Volume per atom, minimum optical phonon frequency, formation energy and maximum zone-centre phonon frequency without LO shift, crystals that contain zinc

The volume per atom, minimum optical phonon frequency, formation energy and maximum zone-centre phonon frequency without LO shift of 12 crystals that contain zinc were calculated with PET-OMat-S, using UPET, and are given in the table.

```
crystal               volume per atom (Å³)  min. optical phonon at Γ (cm⁻¹)  formation energy (eV/atom)  max. phonon at Γ, no LO shift (cm⁻¹)
ZnSnPb6Te8 (P2/m)                   33.656                           -35.67                     -0.3537                                   126
ZnPb3Se3S (R3m)                     32.788                            10.61                     -0.4627                                   284
ZnHg3Se3S (R3m)                     27.898                            20.31                     -0.3018                                   251
Zn5Te4S (R3m)                       27.638                            28.49                     -0.5015                                   288
ZnCd2SeS2 (I-4m2)                   25.163                            44.62                     -0.6681                                   281
Mg3Zn3TeSe3S2 (P31m)                25.013                            53.22                     -0.9535                                   350
ZnCoSn8 (C222)                      24.386                            38.16                     -0.0099                                   184
ZnAl4Pd (I422)                      16.260                            79.91                     -0.2699                                   300
VZn3 (Cu3Au type)                   14.021                           137.81                     -0.0482                                   250
Ti4ZnGaC2 (P-6m2)                   13.871                            76.90                     -0.6934                                   640
TiZn2Ni2Au (P4mm)                   13.821                            66.59                     -0.3022                                   228
Mn3ZnN (Pm-3m)                      10.962                           182.21                     -0.2740                                   605
```

On the whole, volume per atom runs against minimum optical phonon frequency: the higher the minimum optical phonon frequency, the smaller the volume per atom, with exceptions. One exception: the minimum optical phonon frequency of ZnAl4Pd is higher than that of TiZn2Ni2Au, 79.91 cm⁻¹ against 66.59 cm⁻¹, yet its volume per atom, 16.260 Å³, is larger than 13.821 Å³. Crystals that contain tellurium (3 of them) average 15.35 cm⁻¹ in minimum optical phonon frequency. The others average 73.01 cm⁻¹. Negative frequencies in the table stand for imaginary modes, so the structure is not stable in this form.